## Substitution energy, distance to the site's neighbours and change in volume per atom of point defects in crystals that contain aluminium

For 11 point defects in crystals that contain aluminium, the substitution energy, distance to the site's neighbours and change in volume per atom given here were calculated with PET-OMAD-S, using UPET.

| crystal | crystal structure | defect | substitution energy (eV) | mean distance to neighbours (Å) | change in volume (%) |
|---|---|---|---|---|---|
| Nb3Al | Pm-3n | Ta-doped, cell of 32 atoms | 0.046 | 2.9855 | 0.0 |
| HfAl3 | I4/mmm | Ti-doped, cell of 32 atoms | 0.040 | 2.8349 | -1.0 |
| Al2Cu | P-3m1 | Au-doped, +2% biaxial strain in the (0001) plane, cell of 27 atoms | -0.505 | 2.7813 | 0.9 |
| NbAl3Pt2 | Pmc2_1 | Cu-doped, cell of 24 atoms | 1.217 | 2.7345 | -0.6 |
| NaAlSi | P4/nmm | Sn-doped, cell of 24 atoms | 0.901 | 2.6829 | 3.0 |
| AlGa3Sb2P2 | Cm | Se-doped, cell of 32 atoms | -0.939 | 2.5749 | -1.0 |
| Ba3Al3SiGe2 | R32 | As-doped, cell of 36 atoms | -0.655 | 2.5386 | -0.1 |
| Al2Ga2BiAs3 | Pm | S-doped, cell of 32 atoms | -0.364 | 2.5200 | -0.2 |
| AlNi | CsCl type | Ga-doped, cell of 32 atoms | 0.496 | 2.4842 | 0.0 |
| AlGa2As2N | Imm2 | Zn-doped, cell of 30 atoms | 0.551 | 2.3631 | -0.2 |
| AlGa2N3 | R3 | Ge-doped, cell of 48 atoms | 0.726 | 1.8915 | -0.1 |

With 1.217 eV, Cu-doped NbAl3Pt2 shows the highest substitution energy of the set, while Se-doped AlGa3Sb2P2, with -0.939 eV, shows the lowest. The change in volume per atom does not appear to follow the substitution energy in any systematic way for the crystals listed here.

These are neutral defects. Their energies are referenced to atoms exchanged with the pure elements.